**Crystals that contain silicon compared by density and volume per atom**

The following table brings together 13 crystals that contain silicon, with density and volume per atom for each, as calculated with PET-OMat-S in the program UPET 0.3.1.

```
crystal     structure  density (g/cm³)  volume per atom (Å³)
MgSiN2           P3m1            3.008                11.097
SiGe4            C2/m            4.581                23.099
Si3Ge13          P3m1            4.614                23.135
NiSi2          P4/mmm            4.846                13.120
NiSi2          I4/mmm            4.975                12.779
Co2PdSi6        P-3m1            5.231                13.854
VPdSi2         Pmc2_1            6.139                14.438
Ni4PtRuSi6      I-42m            7.048                13.734
CoPdSi2        P4/mmm            7.380                12.461
WSi2         fluorite            7.760                17.120
Ru5Si3       P6_3/mcm            9.099                13.451
HfPtSi2        Pmc2_1           10.742                16.607
W2Si            P-31m           12.144                18.039
```

Comparing the density with the volume per atom reveals no obvious pattern among these crystals. A handy rule links these quantities: density equals mean atomic mass over volume per atom. Taking the mass in u and the volume in Å³, a factor of 1.6605 converts the result to g/cm³. The largest volume per atom in the table belongs to Si3Ge13, at 23.135 Å³, while MgSiN2 sits at the other end with 11.097 Å³.